Calculated defect formation energy and maximum shift of a host atom for a set of hydrogen interstitials

The table below collects the defect formation energy and maximum shift of a host atom of 8 hydrogen interstitials, all of which were calculated at the PET-OMat-S level with UPET 0.3.1.

| crystal | crystal structure | defect | defect formation energy (eV) | max. shift of a host atom (Å) |
|---|---|---|---|---|
| LaCl3 | P6_3/m | H interstitial, cell of 25 atoms | 1.847 | 0.5 |
| Na3AuS2 | R-3c | H interstitial, cell of 25 atoms | 1.536 | 0.2 |
| SiGe | zinc blende | H interstitial, cell of 55 atoms | 1.176 | 0.5 |
| Si7GeSn4 | Pm | H interstitial, cell of 25 atoms | 1.081 | 0.6 |
| NiTe | NiAs type | H interstitial, cell of 33 atoms | 0.866 | 0.4 |
| Be3Ni | I4/mmm | H interstitial, cell of 37 atoms | 0.593 | 0.1 |
| Si5Ge3C2 | R3m | H interstitial, cell of 31 atoms | 0.040 | 0.8 |
| Hf5Si3 | P6_3/mcm | H interstitial, cell of 33 atoms | -0.588 | 0.0 |

Within this table, the defect formation energy and the maximum shift of a host atom show no clear relation to each other. The defect formation energy spans the range from -0.588 eV for the H interstitial in Hf5Si3 to 1.847 eV for the H interstitial in LaCl3.

The defect energies are for neutral defects, with atoms exchanged with the pure elements.